The table below collects the band gap, mean nearest-neighbour distance and bulk modulus for 6 crystals that contain oxygen. Every value comes from a PBE calculation carried out in VASP 6.6.1.

| crystal | band gap (eV) | mean nearest-neighbour distance (Å) | bulk modulus (GPa) |
|---|---|---|---|
| TaSbO4 (Cmmm) | 1.0 | 2.0465 | 149.99 |
| Ca2TaAlO6 (P4/mmm) | 1.7 | 2.0543 | 176.47 |
| ZrHfPb2O6 (R3m) | 3.1 | 2.1262 | 124.06 |
| BaSrNb2O6 (Fm-3m) | 0.0 | 2.2178 | 172.17 |
| CaSnSO2 (P4/mmm) | 0.0 | 2.3102 | 96.68 |
| Ba3SiO (Pm-3m) | 0.0 | 2.9349 | 39.25 |

In general, the mean nearest-neighbour distance runs against the band gap: where the band gap is larger, the mean nearest-neighbour distance is usually smaller. Set against TaSbO4, ZrHfPb2O6 breaks the pattern: with 3.1 eV its band gap is larger than the 1.0 eV of TaSbO4, but with 2.1262 Å its mean nearest-neighbour distance is larger than the 2.0465 Å of TaSbO4.